**Mean nearest-neighbour distance, shear modulus and transverse speed of sound computed for a set of crystals that contain gallium**

Below are the calculated mean nearest-neighbour distance, shear modulus and transverse speed of sound of 15 crystals that contain gallium. The calculations used MACE-MPA-0 as implemented in MACE.

```
crystal        structure  mean nearest-neighbour distance (Å)  shear modulus (GPa)  transverse speed of sound (km/s)
GaIn3As4           Pm-3m                                 2.82                   28                               2.1
GaIn3Sb4           P-43m                                 2.76                   19                               1.9
AlGa2Sb2As          P3m1                                 2.58                   27                               2.3
Ga2GeSe            I-42d                                 2.48                   17                               1.9
Ga2InB2Sb5           R3m                                 2.47                   22                               2.0
ZnAlGaSe4            I-4                                 2.44                   24                               2.3
Ga7As3P4             R3m                                 2.41                   40                               3.0
Al2Ga4As3P3           P1                                 2.41                   39                               3.1
GaInAsN               Pc                                 2.17                   26                               2.1
ScAlGaN3            Imm2                                 2.08                  107                               4.6
Al2Ga4SbPN4           Cm                                 2.00                   29                               2.5
Ga2CdO4              I-4                                 1.92                   28                               2.4
ScGaCu2O4          P-31m                                 1.91                   47                               3.0
Sc3Al3Ga5BN12       P31m                                 1.88                   55                               3.5
TaGaO4          I4_1/amd                                 1.86                   81                               3.3
```

The mean nearest-neighbour distance ranges from 1.86 Å for TaGaO4 to 2.82 Å for GaIn3As4. On the whole, mean nearest-neighbour distance and transverse speed of sound move in opposite directions here: where the mean nearest-neighbour distance is larger, the transverse speed of sound is mostly lower.

The comparison of Al2Ga4As3P3 with Ga2CdO4 runs against the tendency: the mean nearest-neighbour distance of Al2Ga4As3P3 is larger (2.41 Å against 1.92 Å), whereas its transverse speed of sound is higher (3.1 km/s against 2.4 km/s). The same kind of deviation appears for GaIn3As4 and Ga2GeSe. With 2.82 Å, GaIn3As4 has the larger mean nearest-neighbour distance of the two (against 2.48 Å for Ga2GeSe), and yet its transverse speed of sound of 2.1 km/s is higher than the value of 1.9 km/s for Ga2GeSe.